The table below lists the lattice parameter a, minimum direct gap and effective hole mass of 10 crystals of space group I-4 that contain sulfur, calculated with PBEsol in Quantum ESPRESSO.

```
crystal     a (Å)  minimum direct gap (eV)  hole mass (mₑ)
GaInCu2S4  5.3725                    0.402           0.215
AlGaAu2S4  5.5647                    0.306           0.195
Ga2HgS4    5.5063                    1.586           0.370
AlGaAg2S4  5.6419                    1.370           0.522
LiIn2AgS4  5.7419                    1.219           0.451
AlGaCu2S4  5.2642                    1.220           0.481
ZrTiS4     5.5552                    1.911           2.045
BPS4       5.2888                    2.276           0.539
Ga2CdS4    5.5120                    2.158           0.463
TiSnS4     5.4690                    1.211           0.776
```

The largest lattice parameter a in the table belongs to LiIn2AgS4, at 5.7419 Å. The smallest belongs to AlGaCu2S4, at 5.2642 Å. For these crystals, knowing the minimum direct gap gives little indication of the lattice parameter a. Along AlGaCu2S4 5.2642 Å, AlGaAg2S4 5.6419 Å, AlGaAu2S4 5.5647 Å, where a single element moves down its group, the lattice parameter a rises at some steps and falls at others.